### Computed band gap, ionisation energy and electron affinity for films that contain oxygen

In a series of GPAW 26.7.0 calculations with PW91, the band gap, ionisation energy and electron affinity were determined for 9 films that contain oxygen, and the table summarizes the outcome. All calculations start from crystal structures that had been relaxed beforehand with PBE.

| crystal | crystal structure | film | band gap (eV) | ionisation energy (eV) | electron affinity (eV) |
|---|---|---|---|---|---|
| NaLuO2(001) | I4_1/amd | 5.0 Å | 2.7 | 4.550 | 1.8 |
| Li2O(110) | antifluorite | 4.9 Å | 3.0 | 4.730 | 1.7 |
| LiBO2(110) | I-42d | 6.0 Å | 5.3 | 6.480 | 1.2 |
| BaWO4(001) | I4_1/a | 9.7 Å | 4.5 | 7.013 | 2.5 |
| Ag2CO3(001) | P2_1/m | 5.0 Å | 1.5 | 5.811 | 4.3 |
| SiO2(001) | P4_2/mnm | 5.4 Å | 4.2 | 7.932 | 3.8 |
| SnO2(100) | Pbcn | 4.8 Å | 1.2 | 7.731 | 6.5 |
| NbInO4(001) | P2/c | 7.8 Å | 2.3 | 6.622 | 4.3 |
| HfO2(100) | P4_2/nmc | 21.6 Å | 3.8 | 5.998 | 2.2 |

Crystals with a larger band gap tend to have a smaller electron affinity, although the trend is not strict. An exception to the trend appears when BaWO4(001) is compared with Li2O(110). The band gap of BaWO4(001), 4.5 eV, is larger than that of Li2O(110), 3.0 eV, and still its electron affinity is larger, 2.5 eV against 1.7 eV. In the results for SiO2(001) and NaLuO2(001), the expected ordering is broken once more, as the electron affinity of SiO2(001), 3.8 eV, is larger than the 1.8 eV of NaLuO2(001), even though SiO2(001) has the larger band gap, with 4.2 eV compared with 2.7 eV. The calculated electron affinity reaches its largest value for SnO2(100), namely 6.5 eV, and its smallest for LiBO2(110), namely 1.2 eV.